### Crystals that contain tin: density, mean nearest-neighbour distance and minimum optical phonon frequency

Listed below are density, mean nearest-neighbour distance and minimum optical phonon frequency of 12 crystals that contain tin. Every value was calculated with PET-OMAD-S using UPET 0.3.1.

```
crystal,density (g/cm³),mean nearest-neighbour distance (Å),min. optical phonon at Γ (cm⁻¹)
V4Ge5Sn (I-4),6.5,2.43,-107.2
Sn2CS (P6_3/mmc),6.6,2.53,21.0
Cu2HgSnTe4 (I-42m),6.7,2.62,32.1
Si7Sn3 (R3m),3.8,2.42,33.5
Cu2HgSnSeS3 (Cm),6.0,2.34,39.6
AlSn3 (P4/mmm),6.7,3.11,44.7
CdSnAs2 (I-42d),5.6,2.63,47.5
Ti2Sn (P6_3/mmc),6.7,2.73,51.9
CuAuSn2 (R3),10.1,2.64,52.2
Ag2PdSn (Pmmn),10.7,2.79,54.7
Cd2AgSn (F-43m),8.8,3.02,63.3
Mo6SnPb (Pm-3),11.3,2.59,96.4
```

Crystals with a higher minimum optical phonon frequency mostly have a higher density as well, though not without exceptions. Compare CdSnAs2 with Cu2HgSnTe4: CdSnAs2 has the higher minimum optical phonon frequency, 47.5 cm⁻¹ against 32.1 cm⁻¹, and still its density (5.6 g/cm³) is lower than that of Cu2HgSnTe4 (6.7 g/cm³). With 96.4 cm⁻¹, Mo6SnPb has the highest minimum optical phonon frequency in the table, while V4Ge5Sn has the lowest, -107.2 cm⁻¹. Imaginary phonon frequencies are written in the table as negative numbers. If any are present, the structure is not stable in the form shown.